The numbers in this table are calculated, not measured: formation energy, longitudinal speed of sound and estimated Vickers hardness for 6 crystals that contain phosphorus, from LDA runs in SIESTA 5.4.2.

| crystal | structure | formation energy (eV/atom) | longitudinal speed of sound (km/s) | estimated Vickers hardness (GPa) |
|---|---|---|---|---|
| B2PN | P-4m2 | -0.62 | 12.80 | 33.6 |
| InBP2 | P-4m2 | 0.02 | 6.40 | 8.8 |
| Ga4SbP3 | Amm2 | -0.27 | 5.41 | 7.0 |
| Al4AsP3 | P-43m | -0.58 | 7.24 | 6.9 |
| Ga2InAs2P | P3m1 | -0.26 | 4.87 | 5.9 |
| In4SbP3 | P-43m | -0.13 | 4.35 | 4.1 |

The formation energy runs from -0.62 eV/atom for B2PN up to 0.02 eV/atom for InBP2. There is a general tendency for a higher longitudinal speed of sound to come with a lower formation energy. InBP2 and Ga2InAs2P don't fit this. The longitudinal speed of sound of InBP2 is higher (6.40 km/s vs. 4.87 km/s), but its formation energy of 0.02 eV/atom is higher than the -0.26 eV/atom of Ga2InAs2P. The 3 crystals that contain indium have a mean formation energy of -0.12 eV/atom. For the others the mean is -0.49 eV/atom.